We calculated the band gaps of 14 crystals of three elements at the HSE06@PBE level with GPAW 26.7.0. The values are listed in the table below. The structures employed here were taken from earlier relaxations performed with PBEsol. The mean atomic mass is fixed by the chemical formula and is therefore not a result of the calculations.

| crystal | structure | band gap (eV) | mean atomic mass (u) |
|---|---|---|---|
| Pb3SeS2 | I4/mmm | 0.53 | 127.4 |
| ZrHfSe4 | P4/nbm | 1.24 | 97.6 |
| Sn2SeS | Pmn2_1 | 0.94 | 87.1 |
| Hf5SiN8 | R-3m | 2.24 | 73.8 |
| Mg3Te2Se | P3m1 | 2.67 | 67.8 |
| ZrSeO | P-4m2 | 1.90 | 62.1 |
| Hf3GeO8 | P3 | 6.20 | 61.3 |
| LuGaO3 | Imm2 | 5.09 | 58.5 |
| PbH2O2 | Cm | 3.39 | 48.2 |
| PdSeO4 | C2/c | 3.13 | 41.6 |
| Na3YCl6 | R-3 | 7.00 | 37.1 |
| Na2TeO3 | Pma2 | 3.62 | 36.9 |
| Mg3SeS2 | P31m | 4.10 | 36.0 |
| AlPS4 | I-4 | 3.30 | 31.0 |

The band gap ranges from 0.53 eV for Pb3SeS2 to 7.00 eV for Na3YCl6. On the whole, the band gap tends to be smaller where the mean atomic mass is higher.

Hf3GeO8 and AlPS4 depart from this trend: Hf3GeO8 has the higher mean atomic mass (61.3 u against 31.0 u), yet its band gap is larger (6.20 eV against 3.30 eV). Na3YCl6 (37.1 u) and Na2TeO3 (36.9 u) differ little in mean atomic mass. Their band gaps, 7.00 eV and 3.62 eV, are however clearly distinct. Of the crystals listed, 7 contain selenium. Their band gap averages 2.07 eV, whereas the remaining crystals average 4.41 eV.